For 12 crystals that contain magnesium, we calculated the refractive index, elastic constant C44 and static permittivity with r2SCAN, using the unnamed code, and the results are collected in the table below.

| crystal | structure | long-wavelength refractive index | C44 (GPa) | static relative permittivity |
|---|---|---|---|---|
| MgTe | NiAs type | 2.754 | 20 | 18.4 |
| MgO | wurtzite | 1.679 | 65 | 5.8 |
| Mg3P2 | P-3m1 | 2.798 | 33 | 20.4 |
| MgTe | rock salt | 2.739 | 34 | 23.2 |
| Mg2SiGeO6 | R3 | 1.788 | 99 | 9.8 |
| MgGa2Te4 | I-4 | 2.752 | 25 | 10.2 |
| MgGa2Se4 | I-4 | 2.414 | 32 | 8.7 |
| Mg2SnO4 | spinel | 1.873 | 106 | 9.2 |
| Mg2SiSnN4 | I-4 | 2.193 | 133 | 8.9 |
| MgSnO3 | R-3 | 1.889 | 77 | 9.9 |
| MgZn2O3 | P3m1 | 1.937 | 38 | 7.7 |
| Lu2MgHfO6 | R3 | 1.969 | 77 | 14.3 |

The highest elastic constant C44 in the table belongs to Mg2SiSnN4 (133 GPa), and the lowest belongs to MgTe (NiAs type) (20 GPa). Crystals with a higher refractive index tend to have a lower elastic constant C44. Compare Mg2SiSnN4 with MgO. The refractive index is higher for Mg2SiSnN4 (2.193 against 1.679), but the elastic constant C44 of Mg2SiSnN4 is higher (133 GPa against 65 GPa). For the 3 crystals that contain tin, the mean elastic constant C44 comes to 105 GPa, against 47 GPa for all others.